Sheets that contain sulfur: calculated band gap, mean nearest-neighbour distance and density of states near the Fermi level

Using PBEsol calculations run in GPAW, the band gap, mean nearest-neighbour distance and density of states near the Fermi level were determined for 8 sheets that contain sulfur. The results are shown below.

| crystal | band gap (eV) | mean nearest-neighbour distance (Å) | DOS within 0.2 eV of the Fermi level (states/eV per atom) |
|---|---|---|---|
| CuS | 0.00 | 2.278 | 1.05 |
| ZnSiS3 | 0.00 | 2.300 | 0.22 |
| TaWS4 | 0.00 | 2.416 | 0.41 |
| HfReSe2S2 | 0.00 | 2.451 | 0.28 |
| Hf2MoS6 | 0.00 | 2.468 | 0.58 |
| W2SnSe3S3 | 0.00 | 2.480 | 0.52 |
| Re2Te3S | 0.00 | 2.517 | 0.23 |
| TaWTe3S | 0.00 | 2.559 | 0.45 |

Among all entries, the largest mean nearest-neighbour distance is found for TaWTe3S and the smallest mean nearest-neighbour distance for CuS, with values of 2.559 Å and 2.278 Å respectively. The mean nearest-neighbour distance and the density of states near the Fermi level do not appear to be related in any consistent way for these crystals.